### Density and volume per atom of crystals that contain zinc

We ran CHGNet 0.3.0 calculations in the chgnet package for 10 crystals that contain zinc and report their density and volume per atom in the following table. The mean atomic mass is listed for reference and follows from the formula, not from any calculation.

```
crystal,mean atomic mass (u),density (g/cm³),volume per atom (Å³)
Zn2CdSb2 (P-3m1),97,6.4,25.31
Zn5Te2Se2S (Imm2),77,5.1,25.28
Mg2Zn5CdSe8 (R3m),70,4.6,25.22
CaZn2As2 (P-3m1),64,4.9,21.57
ZnCr2S4 (spinel),43,3.9,18.00
ZnAu (Pmma),131,13.4,16.30
Ti4ZnPbN2 (P-6m2),62,7.1,14.41
MgZn4Cd3O8 (P3m1),47,5.5,14.09
MgZnO2 (P-6m2),30,4.4,11.60
Mg2ZnCdO4 (C2/m),36,5.5,10.94
```

- The volume per atom and the mean atomic mass broadly follow each other in this table: where one is larger, the other is mostly higher.
- Against the tendency, the mean atomic mass of Mg2Zn5CdSe8 is lower than that of ZnAu (70 u against 131 u), even though Mg2Zn5CdSe8 has the larger volume per atom (25.22 Å³ against 16.30 Å³).
- If we take only the 3 crystals that contain oxygen, the mean volume per atom is 12.21 Å³, compared with 20.87 Å³ for the remaining ones.
- Of all entries, Zn2CdSb2 has the largest volume per atom (25.31 Å³), while Mg2ZnCdO4 has the smallest (10.94 Å³).